Here we collect formation energy, density and volume per atom of 10 crystals that contain nitrogen, each value calculated with PBE using CP2K.

| crystal | formation energy (eV/atom) | density (g/cm³) | volume per atom (Å³) |
|---|---|---|---|
| Zr2TiN3 (P-3m1) | -1.7880 | 6.7 | 11.3 |
| ZrTiSi2N4O2 (P1) | -1.7381 | 3.2 | 14.7 |
| Sr2TiN2Cl2 (I4/mmm) | -1.6996 | 4.0 | 18.9 |
| Zr4HfNb2N7 (C2/m) | -1.6064 | 8.3 | 11.8 |
| Ti3Cr2N5 (C2/m) | -1.3170 | 5.6 | 9.4 |
| Ta2N (P-31m) | -1.0098 | 15.6 | 13.3 |
| Al3WN4 (P2/m) | -0.7083 | 7.3 | 9.2 |
| Na4BN2Cl (P4/mmm) | -0.6807 | 1.3 | 26.9 |
| Ta2Ru2CN3 (C2/m) | -0.1851 | 12.1 | 10.6 |
| GaIn4As4N (I-4m2) | -0.0999 | 5.5 | 25.5 |

GaIn4As4N has the highest formation energy in the table, at -0.0999 eV/atom, and Zr2TiN3 the lowest, at -1.7880 eV/atom. The density and the formation energy vary here without any clear connection. Averaged over the 4 crystals that contain titanium, the formation energy is -1.6357 eV/atom, against -0.7150 eV/atom for the rest.